Using SIESTA, PBE calculations were carried out for 16 crystals that contain silicon. The table holds their calculated effective hole mass and band gap. All structures were taken from prior relaxations with PBEsol. Mean atomic masses were taken from the chemical formulas, not from the calculations.

```
crystal         structure  mean atomic mass (u)  hole mass (mₑ)  band gap (eV)
SnSiO4               Cmmm                  35.1           1.384            2.0
Sr3TaIn3Si2O14       P321                  46.5           3.485            3.0
KAgSiO3              C2/c                  37.2           1.159            1.7
ZrHfSi2O8            Amm2                  37.8           1.450            2.8
HfSiSn2O8            Pmmm                  47.7           2.160            1.5
HfSi6C7               R3m                  30.8           0.956            1.0
Si2SnO6                C2                  30.1           3.024            3.4
HfSiGePbO8           Imm2                  51.2           1.672            0.6
Si2Ge3Sn             Imm2                  65.5           0.090            0.4
HfSi2GeO8              Pm                  36.3           1.641            1.8
MgCdCu4Si2Se8          Pm                  67.4           0.357            0.8
Mg2SiGeO6              R3                  24.5           2.198            4.5
Mg2SiSnN4              Pc                  31.4           1.892            2.4
HfTiSiGeO8           Imm2                  37.9           1.700            1.4
Si2P2S             Cmc2_1                  30.0           0.449            1.3
HfSi2GeO8            P3m1                  36.3           1.742            4.1
```

A larger effective hole mass tended to go with a larger band gap. HfSiSn2O8 and ZrHfSi2O8 went against this tendency. HfSiSn2O8 had the larger effective hole mass (2.160 mₑ against 1.450 mₑ), yet its band gap (1.5 eV) was smaller than that of ZrHfSi2O8 (2.8 eV). HfSiSn2O8 and Mg2SiGeO6 had nearly the same effective hole mass (2.160 mₑ and 2.198 mₑ) but clearly different band gaps (1.5 eV and 4.5 eV).